Here we look at 9 crystals that contain sulfur. Their shear modulus, mean nearest-neighbour distance and density were calculated with PET-OMat-S, using UPET 0.3.1, and are given in the table. The mean atomic mass in the table is not a calculated result, since it follows directly from the formula.

```
crystal,structure,mean atomic mass (u),shear modulus (GPa),mean nearest-neighbour distance (Å),density (g/cm³)
TaFeS2O2,P2/m,55.49,48,2.1741,6.0
Ti2GaSeS2,C2,51.42,34,2.5029,5.0
LiCuS,P-42m,34.18,32,2.4056,3.9
PdPtS2,I4_122,91.41,27,2.3390,7.9
MgZnCd2Te2S2,P1,79.23,18,2.5249,4.6
Cd4TeSeS2,Amm2,90.04,14,2.6336,5.1
Al2GaTe2S2,Pm,63.29,14,2.4495,4.0
Hg6Te5S,Cm,156.13,13,2.7859,7.4
Se3S,Im-3m,67.24,8,2.7723,5.2
```

Looking at the shear modulus, the two ends are TaFeS2O2 (48 GPa) and Se3S (8 GPa). When we compare the mean nearest-neighbour distance with the shear modulus, we see that a larger mean nearest-neighbour distance usually comes with a lower shear modulus. This does not hold for Ti2GaSeS2 and PdPtS2, though: the mean nearest-neighbour distance of Ti2GaSeS2 is larger (2.5029 Å compared with 2.3390 Å), yet its shear modulus is higher than that of PdPtS2 (34 GPa compared with 27 GPa). On average, the shear modulus is 15 GPa for the 4 crystals that contain tellurium and 30 GPa for the rest.